We calculate the work function and density of states near the Fermi level of 11 films with (0001) faces with rSCAN, using GPAW 26.7.0, and collect the results in the table below. The crystal structures were relaxed with PBE before these calculations.

| crystal | crystal structure | film | work function (eV) | DOS within 0.2 eV of the Fermi level (states/eV per atom) |
|---|---|---|---|---|
| Ag(0001) | hcp | 14.5 Å | 4.5 | 0.29 |
| TaGe2(0001) | P6_222 | 9.1 Å | 4.5 | 0.58 |
| NbCo3(0001) | P6_3/mmc | 8.3 Å | 5.1 | 1.54 |
| Mg3Au(0001) | P6_3/mmc | 17.1 Å | 3.4 | 0.33 |
| LiAg2(0001) | P-3m1 | 13.7 Å | 4.0 | 0.28 |
| Ga3Ni2(0001) | P-3m1 | 14.8 Å | 4.7 | 0.25 |
| Cu(0001) | hcp | 14.9 Å | 5.0 | 0.33 |
| FeCo2(0001) | CdI2 type | 18.5 Å | 5.2 | 0.87 |
| Co(0001) | hcp | 12.1 Å | 5.1 | 0.57 |
| FeCoPt(0001) | – | 12 Å, Pt at the surface | 5.1 | 0.59 |
| Pt2Si3(0001) | P6_3/mmc | 12.1 Å | 4.4 | 0.29 |

The density of states near the Fermi level is highest for NbCo3(0001), at 1.54 states/eV per atom, and lowest for Ga3Ni2(0001), at 0.25 states/eV per atom. Sort the table by work function, and the density of states near the Fermi level mostly increases along with it.

The tendency breaks for Ga3Ni2(0001) and Mg3Au(0001). With 4.7 eV against 3.4 eV, the work function of Ga3Ni2(0001) is larger, yet its density of states near the Fermi level (0.25 states/eV per atom) is lower than that of Mg3Au(0001) (0.33 states/eV per atom). Cu(0001) likewise departs from the pattern when you set it beside TaGe2(0001). Its work function is larger (5.0 eV versus 4.5 eV), but its density of states near the Fermi level is lower, with 0.33 states/eV per atom against 0.58 states/eV per atom. If you average the density of states near the Fermi level over the 4 crystals that contain cobalt, you get 0.89 states/eV per atom. For the remaining crystals you get 0.34 states/eV per atom.